Calculated Young's modulus and formation energy, crystals of space group P-3m1

This table holds Young's modulus and formation energy of 7 crystals of space group P-3m1. None of it is measured. I calculated everything with PET-MAD-S 1.6+D3(BJ) in UPET 0.3.1.

```
crystal    Young's modulus (GPa)  formation energy (eV/atom)
MgZn3I8                       28                     −0.9878
ZnCd2Cl6                      30                     −1.3997
Ga4Te3Se                      43                     −0.4816
HfSnSe2S2                     63                     −1.0701
Pt3SnS8                       79                     −0.5625
YGa2N3                       263                     −0.7699
Sc2AlN3                      408                     −2.0104
```

There is no obvious link between the formation energy and the Young's modulus in these data. Sc2AlN3 has the highest Young's modulus in the table, 408 GPa. MgZn3I8 has the lowest, 28 GPa.